# Computed band gaps for a set of crystals of space group P-6m2

Calculations with LDA in Quantum ESPRESSO 7.5 supply the band gaps of the 7 crystals of space group P-6m2 shown below. The crystal structures had previously been relaxed with r2SCAN+rVV10, and these calculations were made on the relaxed structures. The mean atomic mass given in the table is determined by the composition alone and does not derive from the calculations.

```
crystal,band gap (eV),mean atomic mass (u)
MoTe2,0.8,117
ZnSnTe2,0.5,110
BN,4.2,12
MoSe2,0.9,85
HgPbSe2,0.0,141
ZnPbSe2,0.2,108
ZnSnSe2,0.5,86
```

The band gap ranges from 0.0 eV for HgPbSe2 to 4.2 eV for BN. Crystals with a larger band gap tend, on the whole, to have a lower mean atomic mass. Compare MoTe2 and ZnPbSe2: the band gap is larger for MoTe2 (0.8 eV against 0.2 eV), whereas the mean atomic mass of MoTe2 is higher (117 u against 108 u). This does not follow the tendency. Averaged over the 4 crystals that contain selenium, the band gap amounts to 0.4 eV. For the others, the average is 1.8 eV.